Calculated density and volume per atom for crystals of space group Pmm2 that contain antimony

The table gives density and volume per atom for 8 crystals of space group Pmm2 that contain antimony, calculated with LDA in SIESTA.

| crystal | density (g/cm³) | volume per atom (Å³) |
|---|---|---|
| Na3Sb | 2.983 | 26.545 |
| In4SbAsN2 | 6.431 | 22.075 |
| Al3Ag5Sb4 | 7.543 | 20.315 |
| Ag5Au3Sb4 | 11.565 | 19.351 |
| TaNb3Sb2As2 | 9.419 | 18.799 |
| In2Ni3Pd3Sb2 | 9.634 | 16.693 |
| B5Sb3N8 | 4.390 | 12.563 |
| ScAlSb2O6 | 5.587 | 12.230 |

The table shows no clear tendency connecting volume per atom with density. Density is the mean atomic mass divided by the volume per atom. With mass in u and volume in Å³, multiplying by 1.6605 gives g/cm³.